**Crystals that contain zinc: maximum zone-centre phonon frequency without LO shift, electronic permittivity and birefringence**

For 8 crystals that contain zinc, the maximum zone-centre phonon frequency without LO shift, electronic permittivity and birefringence were computed at the PBEsol level with the unnamed plane-wave code. The results are collected in the table.

```
crystal           structure  max. phonon at Γ, no LO shift (cm⁻¹)  electronic relative permittivity  birefringence, extraordinary less ordinary index
HfZnGa2N4             I-42m                                727.22                             6.529                                            0.0581
Zn4SeS3               P-43m                                310.38                             6.409                                            0.0000
ZnGa2GeN4             I-42m                                712.92                             6.104                                            0.0085
ZrTiZn2O6                R3                                742.93                             5.682                                           −0.0711
ZrZnO3                  R-3                                643.08                             4.992                                           −0.1552
Mg3ZnS4               P-43m                                340.07                             4.577                                            0.0000
ZnO2                   Pa-3                                868.61                             4.239                                            0.0000
CsZnF3     cubic perovskite                                295.25                             2.850                                            0.0000
```

Among the crystals listed, ZnO2 has the highest maximum zone-centre phonon frequency without LO shift, at 868.61 cm⁻¹, and CsZnF3 the lowest, at 295.25 cm⁻¹. No systematic connection is found between the maximum zone-centre phonon frequency without LO shift and the electronic permittivity of the crystals listed. The 3 crystals that contain oxygen have a mean maximum zone-centre phonon frequency without LO shift of 751.54 cm⁻¹, the others one of 477.17 cm⁻¹.